## Exercise: gap between filled and empty levels, maximum shift of a host atom, defect formation energy and outward shift of the neighbours across point defects in crystals that contain sulfur

In this exercise we work with 9 point defects in crystals that contain sulfur, whose gap between filled and empty levels, maximum shift of a host atom, defect formation energy and outward shift of the neighbours were computed at the PBEsol level in Quantum ESPRESSO.

```
crystal  crystal structure                                                                     defect  gap between filled and empty levels (eV)  max. shift of a host atom (Å)  defect formation energy (eV)  mean outward shift of neighbours (Å)
Cd5HgS6               P3m1                                 Cd vacancy (site 3 of 5), cell of 35 atoms                                      0.00                            0.2                           3.8                                 -0.13
Cd2HgS3              I-4m2  S-on-Hg antisite, +1% biaxial strain in the (001) plane, cell of 30 atoms                                      0.57                            0.3                           2.2                                 -0.03
LaAgSO              P4/nmm                                         Ag-on-S antisite, cell of 32 atoms                                      0.00                            0.1                           3.3                                 -0.01
ZrSiS                 Cmme      Zr vacancy, +1.6% biaxial strain in the (110) plane, cell of 23 atoms                                      0.00                            0.1                           4.8                                  0.00
WS2                      –                                         W vacancy, sheet, cell of 35 atoms                                      0.21                            0.1                           7.1                                  0.03
Pb2SeS              P4/mmm                                         Se-on-S antisite, cell of 32 atoms                                      0.03                            0.1                           0.0                                  0.05
Zn2SeS                P3m1                                         Se-on-S antisite, cell of 36 atoms                                      1.49                            0.1                           0.3                                  0.09
La2SO2                C2/m     O vacancy, +1.2% biaxial strain in the (10-10) plane, cell of 29 atoms                                      0.37                            0.1                           6.3                                  0.11
CdHgS2               P-4m2                                         Hg-on-S antisite, cell of 32 atoms                                      0.00                            0.4                           2.7                                  0.27
```

The outward shift of the neighbours ranges from -0.13 Å for the Cd vacancy in Cd5HgS6 up to 0.27 Å for the Hg-on-S antisite in CdHgS2. For this set, knowing gap between filled and empty levels tells us little about outward shift of the neighbours.